Computed mean nearest-neighbour distance and density for crystals of space group Cmmm

This entry collects 8 crystals of space group Cmmm. For each one I list the mean nearest-neighbour distance and density, calculated in Quantum ESPRESSO at the optB88-vdW level.

```
crystal  mean nearest-neighbour distance (Å)  density (g/cm³)
NbAg                                   2.733              9.5
AgAu3                                  2.928             16.2
ZnAu3                                  2.839             15.7
Sn3PbO8                                2.089              7.4
Ge3PbO8                                1.925              7.2
AgMo                                   2.660             10.3
AgW                                    2.688             14.5
CuAu3                                  2.834             16.3
```

The mean nearest-neighbour distance of AgAu3, 2.928 Å, is the largest mean nearest-neighbour distance here, while that of Ge3PbO8, 1.925 Å, is the smallest mean nearest-neighbour distance. On the whole the mean nearest-neighbour distance goes up with the density, with some exceptions. Compare AgMo and NbAg. The density of AgMo is higher (10.3 g/cm³ against 9.5 g/cm³), and still its mean nearest-neighbour distance is smaller (2.660 Å against 2.733 Å).